In a series of UPET calculations with PET-OMat-S, the mean nearest-neighbour distance and density were determined for 9 crystals of the WC type, and the table summarizes the outcome. No calculation was needed for the mean atomic mass, which is obtained directly from the chemical formula.

| crystal | mean nearest-neighbour distance (Å) | mean atomic mass (u) | density (g/cm³) |
|---|---|---|---|
| TiTe | 2.8042 | 88 | 6.80 |
| ZrTi | 3.0430 | 70 | 5.63 |
| TiSe | 2.6092 | 63 | 6.10 |
| AuPt | 2.8404 | 196 | 19.47 |
| ZrTe | 2.9287 | 109 | 7.50 |
| MoAs | 2.5595 | 85 | 8.71 |
| RuSi | 2.4659 | 65 | 7.91 |
| TiS | 2.4796 | 40 | 4.45 |
| HfTe | 2.9040 | 153 | 10.76 |

Of all the crystals listed, AuPt shows the highest density (19.47 g/cm³) and TiS the lowest (4.45 g/cm³). Crystals with a higher mean atomic mass tend to have a higher density as well, although the trend is not strict. An exception to the trend appears when TiTe is compared with RuSi. The mean atomic mass of TiTe, 88 u, is higher than that of RuSi, 65 u, and still its density is lower, 6.80 g/cm³ against 7.91 g/cm³. The lower density of TiTe compared with RuSi comes despite its heavier atoms. It follows from the volume per atom, which is 21.411 Å³ for TiTe and only 13.559 Å³ for RuSi, and since density is mass over volume per atom, this is the whole explanation. Another exception is found when ZrTe is compared with MoAs. With 109 u against 85 u, ZrTe has the higher mean atomic mass of the two, yet its density is lower, namely 7.50 g/cm³ as opposed to 8.71 g/cm³ for MoAs. Even with its heavier atoms, ZrTe ends up less dense than MoAs. The volume per atom of ZrTe is 24.235 Å³, compared with 16.279 Å³ for MoAs, and as density equals mean atomic mass divided by volume per atom, this explains the difference. The mean density amounts to 5.75 g/cm³ among the 4 crystals that contain titanium and to 10.87 g/cm³ among the remaining ones. The density increases steadily along TiTe 6.80 g/cm³, ZrTe 7.50 g/cm³, HfTe 10.76 g/cm³, a series in which one element descends through its group while the rest of the formula is kept.